# Crystals that contain platinum: calculated mean nearest-neighbour distance, bulk modulus and Young's modulus

The mean nearest-neighbour distance, bulk modulus and Young's modulus of 8 crystals that contain platinum have been calculated with PET-OMat-S, using UPET. The results are collected in the following table. The values of mean atomic mass were obtained from the formula, not from the calculations.

| crystal | mean nearest-neighbour distance (Å) | mean atomic mass (u) | bulk modulus (GPa) | Young's modulus (GPa) |
|---|---|---|---|---|
| Al3CoCuPt (P4mm) | 2.553 | 66 | 149.27 | 104 |
| Al5Cu3Pt2 (P4/mmm) | 2.622 | 72 | 136.57 | 79 |
| Mn2Fe5Pt (Amm2) | 2.461 | 73 | 176.65 | 169 |
| Pd2PtWSi4 (Pm) | 2.493 | 88 | 158.57 | 158 |
| Co2NiCuPt2 (Pmn2_1) | 2.572 | 105 | 187.82 | 216 |
| Fe3CoAg4Pt4 (Pmm2) | 2.710 | 120 | 141.28 | 146 |
| YNi2Pt3 (Cmmm) | 2.621 | 132 | 165.74 | 174 |
| Hg2Pt (antifluorite) | 2.826 | 199 | 83.03 | 43 |

The lowest Young's modulus was calculated for Hg2Pt and the highest for Co2NiCuPt2, with values of 43 GPa and 216 GPa respectively. Where the bulk modulus is higher, the Young's modulus is mostly higher too. One exception is given by Al3CoCuPt, whose bulk modulus (149.27 GPa) is higher than that of Fe3CoAg4Pt4 (141.28 GPa) while its Young's modulus (104 GPa) is lower than that of Fe3CoAg4Pt4 (146 GPa).